Here we collect calculated values of the effective hole mass, elastic constant C33, elastic constant C11 and elastic constant C13 for 10 crystals that contain phosphorus. Every value comes from rev-vdW-DF2 calculations run in CP2K.

```
crystal	structure	hole mass (mₑ)	C33 (GPa)	C11 (GPa)	C13 (GPa)
KSnP	P6_3mc	0.373	42.7	62	15.0
Al3AsP2	I-4m2	0.308	117.6	147	57.6
K2Pb2SbP	P3m1	0.269	25.9	42	14.3
Sr2ZnP2	I4/mmm	0.393	94.2	81	7.7
SrP2C	R-3m	0.250	58.1	32	24.8
Ag2PbPI	P3m1	0.363	54.5	64	27.6
K2Sn2SbP	P3m1	0.266	34.8	49	15.2
Al5As3P2	R3m	0.305	148.5	139	35.9
BP	wurtzite	0.370	451.2	403	21.4
AlP	wurtzite	0.432	174.7	152	39.8
```

The elastic constant C11 and the effective hole mass tend to rise together: a higher elastic constant C11 mostly goes with a larger effective hole mass. Compare Al3AsP2 with KSnP. The elastic constant C11 is 147 GPa for Al3AsP2 and 62 GPa for KSnP, so Al3AsP2 has the higher elastic constant C11, but its effective hole mass is smaller: 0.308 mₑ against 0.373 mₑ.

The tendency fails too for Al5As3P2 relative to Ag2PbPI. The elastic constant C11 of Al5As3P2 is higher (139 GPa and 64 GPa respectively), but its effective hole mass is smaller (0.305 mₑ and 0.363 mₑ respectively). The largest effective hole mass in the table belongs to AlP, at 0.432 mₑ, and the smallest to SrP2C, at 0.250 mₑ.

A word of caution: calculations like these cannot establish that every crystal listed can be made, and some exist only on paper.